# Computed density of states near the Fermi level, Fermi velocity and formation energy of crystals that contain indium

Using the unnamed code and r2SCAN, we determined the density of states near the Fermi level, Fermi velocity and formation energy of 7 crystals that contain indium. The table summarizes these results.

| crystal | DOS within 0.2 eV of the Fermi level (states/eV per atom) | mean Fermi velocity (×10⁵ m/s) | formation energy (eV/atom) |
|---|---|---|---|
| NaSrIn2 (Heusler) | 0.45 | 9.0 | -0.3286 |
| AlIn (CsCl type) | 0.44 | 15.3 | 0.2563 |
| In2TeSe (P4/mmm) | 0.40 | 9.0 | -0.4454 |
| GaInSb2 (C222) | 0.37 | 11.2 | 0.0217 |
| In2Pd (antifluorite) | 0.36 | 12.3 | -0.4833 |
| In2NiAg (F-43m) | 0.32 | 8.7 | 0.2049 |
| In2CO (P3m1) | 0.18 | 4.3 | -0.2272 |

Among these crystals, the formation energy was highest for AlIn, with 0.2563 eV/atom, and lowest for In2Pd, with -0.4833 eV/atom. The formation energy and the Fermi velocity did not follow each other in any evident way.